**Calculated surface energy and mean nearest-neighbour distance for films with (110) faces**

We calculated the surface energy and mean nearest-neighbour distance of 6 films with (110) faces with PET-MAD-S 1.6, using UPET. The results are collected in the table.

| crystal | crystal structure | film | surface energy (J/m²) | mean nearest-neighbour distance (Å) |
|---|---|---|---|---|
| KTl2Bi(110) | Heusler | 8.6 Å | 0.3 | 3.442 |
| LiCdAg2(110) | Heusler | 11.7 Å | 0.7 | 2.782 |
| Ta4SeS(110) | P4mm | 7.1 Å | 1.6 | 2.593 |
| WSi2(110) | I4/mmm | 13.6 Å | 2.2 | 2.544 |
| NbP(110) | I4_1md | 4.7 Å | 2.1 | 2.493 |
| TiNbCN(110) | P4/mmm | 4.4 Å | 1.6 | 2.115 |

The surface energy and the mean nearest-neighbour distance mostly moved in opposite directions: where the surface energy was higher, the mean nearest-neighbour distance was usually smaller. The trend did not hold for WSi2(110) and TiNbCN(110): WSi2(110) had the higher surface energy (2.2 J/m², against 1.6 J/m² for TiNbCN(110)), but its mean nearest-neighbour distance, 2.544 Å, was larger than that of TiNbCN(110), 2.115 Å.